# Project table of point defects in crystals that contain boron with gap between filled and empty levels and distance to the site's neighbours

We ran HSE06 calculations in the unnamed code on 12 point defects in crystals that contain boron and collected their gap between filled and empty levels and distance to the site's neighbours in the table below.

| crystal | crystal structure | defect | gap between filled and empty levels (eV) | mean distance to neighbours (Å) |
|---|---|---|---|---|
| BaBBiS4 | P-1 | In-doped, cell of 42 atoms | 2.520 | 2.444 |
| AlAg2BS4 | I-4 | In-doped, cell of 40 atoms | 2.984 | 2.431 |
| Ga3B4P7 | I-4m2 | 12.5% Al | 1.072 | 2.300 |
| BP | wurtzite | Cl-doped, cell of 72 atoms | 0.000 | 2.239 |
| SiB3 | Imma | Sn-doped, cell of 32 atoms | 1.672 | 2.170 |
| KZn2BBr2O3 | R32 | Cd-doped, cell of 63 atoms | 5.045 | 2.168 |
| MgB4 | Pnma | Ge-doped, cell of 40 atoms | 0.000 | 2.051 |
| B | R-3m | Li-doped, cell of 48 atoms | 0.798 | 2.040 |
| BN | wurtzite | In-doped, cell of 72 atoms | 6.317 | 1.914 |
| SrB2C2 | I4/mcm | Ga-doped, cell of 40 atoms | 0.795 | 1.840 |
| BaGeB2O6 | R-3 | S-doped, cell of 40 atoms | 4.992 | 1.820 |
| Mg3BN3 | P6_3/mmc | Ge-doped, cell of 56 atoms | 1.158 | 1.751 |

As far as this table goes, the gap between filled and empty levels and the distance to the site's neighbours are not related in any obvious way.